A table of density of states near the Fermi level and maximum atomic spin moment for point defects in crystals that contain cobalt

For 7 point defects in crystals that contain cobalt, the density of states near the Fermi level and maximum atomic spin moment were computed with WC. The program used was SIESTA. The table summarises the results. The geometry of each crystal was fixed in advance by a relaxation with r2SCAN.

```
crystal    crystal structure                            defect  DOS within 0.4 eV of the Fermi level (states/eV per atom)  max. spin moment of an atom (μB)
Y2CoRu3                 R-3m                            25% Hf                                                      1.134                               0.8
FeCo4Ni4              I4/mmm        Pd-doped, cell of 27 atoms                                                      1.087                               2.8
Co3Sn2S2                R-3m       S vacancy, cell of 27 atoms                                                      0.693                               0.8
CoCu2Ag                 P3m1                            25% Fe                                                      0.676                               3.0
FeCo2NiB4               Amm2  N interstitial, cell of 25 atoms                                                      0.504                               1.0
CoPtO2                  R-3m                          14.3% Ni                                                      0.377                               1.0
Cs2CoF6                Fm-3m        Ni-doped, cell of 36 atoms                                                      0.370                               0.8
```

For the crystals listed, density of states near the Fermi level and maximum atomic spin moment appear to be unrelated.